Calculated density of states near the Fermi level, Fermi velocity and degree of spin polarisation near the Fermi level of crystals of the CsCl type

The table below lists the density of states near the Fermi level, Fermi velocity and degree of spin polarisation near the Fermi level of 7 crystals of the CsCl type, as they were calculated with PBE in Elk. The calculations started from structures that had already been relaxed with PBEsol. The column with the mean atomic mass did not come from the calculations but from the formulas.

```
crystal  mean atomic mass (u)  DOS within 0.2 eV of the Fermi level (states/eV per atom)  mean Fermi velocity (×10⁵ m/s)  degree of spin polarisation (%)
MnNi                       57                                                       0.76                           3.467                             65.2
CoCu                       61                                                       0.83                           3.219                             70.2
CoGe                       66                                                       0.68                           3.336                             44.0
MnPd                       81                                                       0.56                           5.938                             42.1
CoAg                       83                                                       1.09                           3.048                             73.5
GdMn                      106                                                       1.15                           3.336                             40.1
CoPt                      127                                                       1.63                           2.424                             82.6
```

In most cases, a crystal with a higher degree of spin polarisation near the Fermi level than another had a lower Fermi velocity. One exception was MnNi: its degree of spin polarisation near the Fermi level was higher than that of GdMn (65.2 % against 40.1 %), yet its Fermi velocity, 3.467 ×10⁵ m/s, was higher than the 3.336 ×10⁵ m/s of GdMn. Splitting the table into the 3 crystals that contain manganese and the rest gave mean values of the degree of spin polarisation near the Fermi level of 49.1 % and 67.6 %, respectively. The highest degree of spin polarisation near the Fermi level in the table was that of CoPt, 82.6 %, and the lowest was that of GdMn, 40.1 %.